# Films that contain molybdenum: work function and density of states near the Fermi level

The table holds calculated work function and density of states near the Fermi level for 10 films that contain molybdenum. All runs used PBEsol in Quantum ESPRESSO.

```
crystal             crystal structure                     film  work function (eV)  DOS within 0.2 eV of the Fermi level (states/eV per atom)
Mo2N(11-20)                      R-3m                    7.2 Å               4.189                                                       0.86
W3Mo2(110)                          –  11 Å, Mo at the surface               4.571                                                       0.78
TaMo4(0001)                      R-3m                    9.1 Å               4.074                                                       0.79
Ta2NbMo3(010)                       –  14 Å, Nb at the surface               4.638                                                       0.77
MnMo(010)                        Cmmm                   10.6 Å               4.684                                                       1.16
W3Mo3Ge4P2(10-10)                   –    8 Å, P at the surface               4.740                                                       0.82
MoSiGe(001)                         –   8 Å, Ge at the surface               4.470                                                       0.58
Ti3Mo3As2N4(10-10)                  –   7 Å, As at the surface               4.906                                                       0.65
TiMo6(100)                       C2/m                    8.9 Å               4.135                                                       0.74
MoAs(11-20)                  P6_3/mmc                    5.0 Å               4.439                                                       0.96
```

For work function, the range runs from 4.074 eV for TaMo4(0001) up to 4.906 eV for Ti3Mo3As2N4(10-10). Across this table, knowing the density of states near the Fermi level says little about the work function.